### Crystals that contain silicon: density and mean nearest-neighbour distance

For 14 crystals that contain silicon, I calculated the density and mean nearest-neighbour distance with Tersoff in LAMMPS. The results are in the table below. I should add that the mean atomic mass comes from the formula, not from the calculations.

| crystal | density (g/cm³) | mean nearest-neighbour distance (Å) | mean atomic mass (u) |
|---|---|---|---|
| Si11Ge (Cm) | 2.610 | 2.354 | 31.80 |
| Si9Ge (R3m) | 2.665 | 2.356 | 32.54 |
| Si7Ge (C2/m) | 2.748 | 2.356 | 33.65 |
| Si3Ge (P-4m2) | 3.155 | 2.367 | 39.22 |
| SiC3 (Imm2) | 3.163 | 1.623 | 16.03 |
| Si7Ge3 (Cm) | 3.315 | 2.367 | 41.45 |
| Si2Ge (Imma) | 3.420 | 2.370 | 42.93 |
| SiGe (R3m) | 3.931 | 2.383 | 50.36 |
| SiGe (Pbcm) | 3.931 | 2.382 | 50.36 |
| SiGe2 (Imma) | 4.419 | 2.404 | 57.78 |
| SiGe3 (Imm2) | 4.654 | 2.402 | 61.49 |
| SiGe3 (R3m) | 4.655 | 2.412 | 61.49 |
| SiGe7 (P3m1) | 4.999 | 2.429 | 67.06 |
| SiGe15 (Pm) | 5.166 | 2.436 | 69.85 |

In the table, SiGe15 has the largest mean nearest-neighbour distance and SiC3 the smallest mean nearest-neighbour distance, with values of 2.436 Å and 1.623 Å respectively. The mean atomic mass and the mean nearest-neighbour distance tend to rise together: crystals with a higher mean atomic mass mostly show a larger mean nearest-neighbour distance. For SiGe3 (Imm2) and SiGe2 the tendency is reversed. The mean atomic mass is 61.49 u for SiGe3 (Imm2) and 57.78 u for SiGe2, while the mean nearest-neighbour distance is 2.402 Å and 2.404 Å, so that the mean nearest-neighbour distance of SiGe3 (Imm2) is smaller despite its higher mean atomic mass.